# Calculated bulk modulus, shear modulus, lattice parameter a and elastic constant C44 of crystals with the antifluorite structure

The table lists the bulk modulus, shear modulus, lattice parameter a and elastic constant C44 of 9 crystals with the antifluorite structure, calculated with CHGNet 0.3.0 in the chgnet package.

\begin{tabular}{lrrrr}
\hline
crystal & bulk modulus (GPa) & shear modulus (GPa) & a (Å) & C44 (GPa) \\
\hline
Mg2Pb & 30.30 & 1 & 6.9441 & 0.61 \\
Ga2Au & 70.70 & 4 & 6.2100 & 4.56 \\
Rb2S & 13.67 & 4 & 7.8178 & 2.94 \\
Rb2Se & 18.22 & 7 & 8.1043 & 6.53 \\
Rb2Te & 9.26 & 3 & 8.6044 & 2.49 \\
Mg2Si & 57.15 & 8 & 6.3624 & 6.34 \\
Mg2Sn & 38.44 & 4 & 6.8132 & 4.02 \\
Mg2Cu & 40.63 & 12 & 6.2381 & 8.90 \\
Mg2Pd & 45.15 & 11 & 6.3472 & 9.13 \\
\hline
\end{tabular}

Rb2Te has the largest lattice parameter a in the table (8.6044 Å), and Ga2Au has the smallest lattice parameter a (6.2100 Å). Crystals with a higher bulk modulus tend to have a smaller lattice parameter a. Compared with Mg2Cu, Mg2Si has a higher bulk modulus (57.15 GPa against 40.63 GPa), while its lattice parameter a is larger (6.3624 Å against 6.2381 Å). The lattice parameter a averages 8.1755 Å over the 3 entries that contain rubidium and 6.4858 Å over all other entries. Along the series Rb2S 7.8178 Å, Rb2Se 8.1043 Å, Rb2Te 8.6044 Å, the lattice parameter a increases at each step down the group.